For each of 12 crystals of two elements, the shear modulus, transverse speed of sound and minimum direct gap were calculated with LDA in GPAW 26.7.0 and entered in the table below.

```
crystal    structure  shear modulus (GPa)  transverse speed of sound (km/s)  minimum direct gap (eV)
SiGe3          P-4m2                   55                               3.4                    0.552
Si3As4         P-43m                   43                               3.1                    0.442
WO3        ReO3 type                  136                               4.3                    1.627
CeO2        fluorite                   87                               3.4                    2.073
Li3As       P6_3/mmc                   34                               3.6                    1.933
ZnO         wurtzite                   44                               2.7                    0.810
AlSb     zinc blende                   30                               2.6                    1.583
SiC      zinc blende                  192                               7.7                    4.526
Sn3As4         P-43m                   25                               2.0                    0.671
MgO        rock salt                  136                               6.1                    5.026
Si3Ge           R-3m                   60                               4.3                    0.301
SnC      zinc blende                   93                               3.6                    0.984
```

The shear modulus and the transverse speed of sound broadly go together: crystals whose shear modulus is higher mostly have a higher transverse speed of sound. The tendency fails for SiGe3 relative to Li3As: the shear modulus is higher for SiGe3 (55 GPa, as against 34 GPa), whereas the transverse speed of sound is lower (3.4 km/s, as against 3.6 km/s). Another exception is found for SnC and Si3Ge. The shear modulus of SnC (93 GPa) is higher than that of Si3Ge (60 GPa), whereas the transverse speed of sound of SnC, at 3.6 km/s, is lower than the 4.3 km/s obtained for Si3Ge. SiC shows the highest shear modulus in the table (192 GPa), Sn3As4 the lowest (25 GPa).